The formation energy and volume per atom of crystals that contain vanadium from calculation

Below are the formation energy and volume per atom of 13 crystals that contain vanadium. They were calculated, not measured. The method was TM, and the program was VASP.

```
crystal	formation energy (eV/atom)	volume per atom (Å³)
VAu (P4/nmm)	-0.0092	15.2
V3WSi2 (Fmm2)	-0.4947	13.4
VPt (Pmma)	-0.5498	13.9
Ta3VC4 (Pm-3m)	-0.6306	10.6
VWB2 (Amm2)	-0.7421	9.7
VCrB2 (Amm2)	-0.7547	8.5
VMoN2 (P-6m2)	-0.8692	9.3
TiVB2 (Amm2)	-0.9186	9.7
ZrV3CN3 (Amm2)	-1.0688	9.7
Ta2VN3 (R32)	-1.2530	10.1
TaV2N3 (R32)	-1.2629	9.4
VZnO3 (Cmcm)	-1.9867	14.2
Sr2VO4 (I4/mmm)	-2.9015	13.2
```

No crystal in the table exceeds the formation energy of VAu, which is -0.0092 eV/atom. None falls below that of Sr2VO4, which is -2.9015 eV/atom. The volumes per atom and the formation energies of these crystals appear unrelated. The volume per atom is almost equal for V3WSi2 and Sr2VO4, at 13.4 Å³ and 13.2 Å³. The formation energy is not. It is -0.4947 eV/atom for V3WSi2 and -2.9015 eV/atom for Sr2VO4.